### Calculated mean nearest-neighbour distance and shear modulus for crystals that contain tin

I ran PET-OMat-S+D3(BJ) calculations in UPET 0.3.1 on 9 crystals that contain tin, and the table below collects their mean nearest-neighbour distance and shear modulus.

```
crystal,mean nearest-neighbour distance (Å),shear modulus (GPa)
SnI4 (P-43m),2.70,4.4
HfSn3Se5S3 (Pm),2.63,17.8
TiSn3Se5S3 (Pm),2.59,18.7
Zn2GeSnN4 (Pc),1.94,79.6
Mg2SiSnN4 (I-4),1.88,77.0
Ge3Sn3N8 (R3),1.90,52.7
Hf2Sn2Se5S3 (Cm),2.62,21.2
ZrHfSn4Se4S8 (Cm),2.60,22.7
SnPbO2 (P4mm),2.25,25.3
```

I find the largest mean nearest-neighbour distance for SnI4 (2.70 Å) and the smallest for Mg2SiSnN4 (1.88 Å). Where the shear modulus is higher, the mean nearest-neighbour distance is usually smaller. I note an exception in Zn2GeSnN4 and Mg2SiSnN4. The shear modulus is 79.6 GPa for Zn2GeSnN4 and 77.0 GPa for Mg2SiSnN4, and the mean nearest-neighbour distance is 1.94 Å and 1.88 Å, so the mean nearest-neighbour distance of Zn2GeSnN4 is larger.